Using Quantum ESPRESSO 7.5 at the PBE level, we have calculated the distance to the site's neighbours and change in volume per atom of 9 point defects in crystals that contain sulfur, and the table below sets them side by side.

```
crystal  crystal structure                      defect  mean distance to neighbours (Å)  change in volume (%)
SnPb3S4             P4/mmm                     12.5% I                             3.16                   6.1
Ba2S3               I4_1md                       25% Y                             2.82                  -7.4
Cd2SeS                R-3m   I-doped, cell of 28 atoms                             3.08                   2.4
Cd4Se3S              Pm-3m                      25% In                             2.85                   1.9
VTl2CS               P-6m2                    7.14% Pb                             2.72                   0.4
ZrHfS3O               Amm2   F-doped, cell of 24 atoms                             2.36                   1.4
KNbSO2                P4mm  Cs-doped, cell of 30 atoms                             3.15                   2.9
ZnHgTeS               Pmm2  Al-doped, cell of 32 atoms                             2.49                   0.9
PdS                 P4_2/m                    12.5% Au                             2.40                   1.5
```

Of the crystals in the table, SnPb3S4 with 12.5% I has the largest change in volume per atom, 6.1 %, and Ba2S3 with 25% Y the smallest, -7.4 %. In most cases, a crystal with a larger distance to the site's neighbours also has a larger change in volume per atom, though this should be read as a tendency rather than a strict rule. Looking closely, Ba2S3 with 25% Y and F-doped ZrHfS3O do not fit the pattern. The distance to the site's neighbours is 2.82 Å for Ba2S3 with 25% Y and 2.36 Å for F-doped ZrHfS3O, while the change in volume per atom is -7.4 % for Ba2S3 with 25% Y and 1.4 % for F-doped ZrHfS3O, so the change in volume per atom of Ba2S3 with 25% Y is smaller. A further exception appears when we compare VTl2CS with 7.14% Pb with PdS with 12.5% Au. Although VTl2CS with 7.14% Pb has a larger distance to the site's neighbours than PdS with 12.5% Au, 2.72 Å as opposed to 2.40 Å, its change in volume per atom is smaller, at 0.4 % compared with 1.5 %. Compare Ba2S3 with 25% Y with Cd4Se3S with 25% In: their distance to the site's neighbours is almost the same, 2.82 Å against 2.85 Å, while their change in volume per atom stands well apart, -7.4 % against 1.9 %.